The data set covers 10 crystals that contain silver. For each of them the table gives the mean nearest-neighbour distance, band gap and density, calculated with HSE06 in the unnamed code.

```
crystal        structure  mean nearest-neighbour distance (Å)  band gap (eV)  density (g/cm³)
CoAg3         Cu3Au type                               2.8665           0.00            9.535
InCuAg2           I4/mmm                               2.8853           0.00            9.469
Al2AgAu               Pm                               2.6366           0.00            8.703
Zr4Ti4Ag3Hg         I4mm                               2.8582           0.00            7.709
NbAgN2              R-3m                               2.0898           1.66            7.114
CdAg2SnTe3S           P1                               2.6172           0.96            5.664
Ga2CuAgSe4           I-4                               2.4566           1.32            5.508
Ga2CuAgTe2S2          C2                               2.4399           1.37            5.336
AlAgTe2            I-42d                               2.6752           2.09            5.254
Al2AgAuS4            I-4                               2.3336           2.46            4.783
```

I see a tendency for crystals with a larger band gap to have a lower density, with some exceptions. NbAgN2 has a larger band gap than Ga2CuAgSe4 (1.66 eV against 1.32 eV), yet its density is higher (7.114 g/cm³ against 5.508 g/cm³).